# The elastic constant C33 and shear modulus of crystals that contain carbon from calculations

For 13 crystals that contain carbon, we compute the elastic constant C33 and shear modulus with PET-OMat-S, using UPET 0.3.1, and collect the results in the table below.

```
crystal            C33 (GPa)  shear modulus (GPa)
YIn3C3 (P6_3/mmc)     159.29                 68.5
Ti4ZnGaC2 (P-6m2)     212.28                 81.4
VGaC2 (R3m)           225.25                 49.5
ZnAl3C3 (R3m)         244.40                 72.9
Cr4AlGeC2 (P-6m2)     295.13                 96.2
Zr3CN (R3m)           308.48                 88.3
TiNb3C2N2 (R3m)       458.22                143.1
Nb4CN2 (I-4m2)        470.32                133.5
Ti2NbMoC4 (R3m)       471.91                169.5
TaNbW2CN3 (P4mm)      494.89                103.2
TiTa2WC2N2 (P3m1)     562.34                154.4
Nb4CN4 (I4/m)         573.06                109.2
WC (WC type)          922.72                264.4
```

Of all the crystals here, WC shows the highest elastic constant C33, at 922.72 GPa, while YIn3C3 shows the lowest elastic constant C33, at 159.29 GPa. The elastic constant C33 and the shear modulus mostly rise together: a higher elastic constant C33 usually comes with a higher shear modulus. TaNbW2CN3 does not follow this trend. Its elastic constant C33 is higher than that of TiNb3C2N2 (494.89 GPa against 458.22 GPa), but its shear modulus is lower (103.2 GPa against 143.1 GPa).